# Computed maximum atomic spin moment, formation energy and band gap on the k-point mesh for crystals of space group P2_1 that contain fluorine

With PBE+U in VASP, the maximum atomic spin moment, formation energy and band gap on the k-point mesh were calculated for 11 crystals of space group P2_1 that contain fluorine, and the table collects the results. A gap below 0.1 eV counts as zero.

```
crystal    max. spin moment of an atom (μB)  formation energy (eV/atom)  gap on the k-point mesh (eV)
MnTlOF3                                 4.3                       −2.16                           0.0
TlNiOF3                                 1.8                       −1.81                           0.4
Ba2MnCuF9                               3.9                       −3.24                           0.4
Sr2FeCuF9                               4.4                       −3.19                           0.5
Ba2NiPdF9                               1.8                       −2.99                           0.7
LiMnOF3                                 3.1                       −2.56                           1.1
Sr2Fe2F9                                4.4                       −3.36                           1.6
Ba2InFeF9                               3.8                       −3.42                           2.6
HfCrF7                                  2.9                       −3.56                           3.3
Ba2GaCoF9                               2.8                       −3.42                           3.5
Sr2GaNiF9                               1.8                       −3.40                           4.9
```

The formation energy of TlNiOF3, −1.81 eV/atom, is the highest in the table, and that of HfCrF7, −3.56 eV/atom, is the lowest. The band gap on the k-point mesh and the formation energy tend to move in opposite directions across the table. The tendency does not hold for LiMnOF3 and Ba2MnCuF9: the band gap on the k-point mesh of LiMnOF3 is larger (1.1 eV against 0.4 eV), but its formation energy, −2.56 eV/atom, is higher than that of Ba2MnCuF9, −3.24 eV/atom. The comparison of Sr2GaNiF9 with HfCrF7 runs counter to the tendency as well: a larger band gap on the k-point mesh, 4.9 eV as opposed to 3.3 eV, goes with a formation energy that is higher, −3.40 eV/atom as opposed to −3.56 eV/atom.

Some of these crystals exist only on paper, and calculations of this kind cannot show whether all of them can be made.